# The mean nearest-neighbour distance and basal-plane lattice thermal conductivity at 300 K of crystals that contain indium from calculations

Below, the table shows the mean nearest-neighbour distance and basal-plane lattice thermal conductivity at 300 K of 10 crystals that contain indium, as we calculate them with r2SCAN in the unnamed plane-wave code.

| crystal | structure | mean nearest-neighbour distance (Å) | basal-plane lattice thermal conductivity at 300 K (W/(m K)) |
|---|---|---|---|
| RbInTe2 | I4/mcm | 3.0582 | 1 |
| AlIn2Sb3 | P3m1 | 2.7506 | 15 |
| In7Sb3As4 | R3m | 2.6931 | 11 |
| AlIn2As3 | P3m1 | 2.5445 | 22 |
| AlIn4As2P3 | R3m | 2.5196 | 22 |
| AlIn4P5 | R3m | 2.4949 | 38 |
| Al2In3P5 | I-4m2 | 2.4666 | 33 |
| YSc2In2N5 | R3m | 2.3002 | 10 |
| Ga2In5N7 | R3m | 2.0711 | 53 |
| Al2In3N5 | I-4m2 | 2.0348 | 71 |

Crystals with a higher basal-plane lattice thermal conductivity at 300 K tend to have a smaller mean nearest-neighbour distance. AlIn2As3 does not follow this trend. Its basal-plane lattice thermal conductivity at 300 K is higher than that of YSc2In2N5 (22 W/(m K) against 10 W/(m K)), but its mean nearest-neighbour distance is larger (2.5445 Å against 2.3002 Å). Of all the crystals here, Al2In3N5 shows the highest basal-plane lattice thermal conductivity at 300 K, at 71 W/(m K), while RbInTe2 shows the lowest basal-plane lattice thermal conductivity at 300 K, at 1 W/(m K). For the basal-plane lattice thermal conductivity at 300 K, we find a mean of 45 W/(m K) among the 3 crystals that contain nitrogen and a mean of 20 W/(m K) among the others.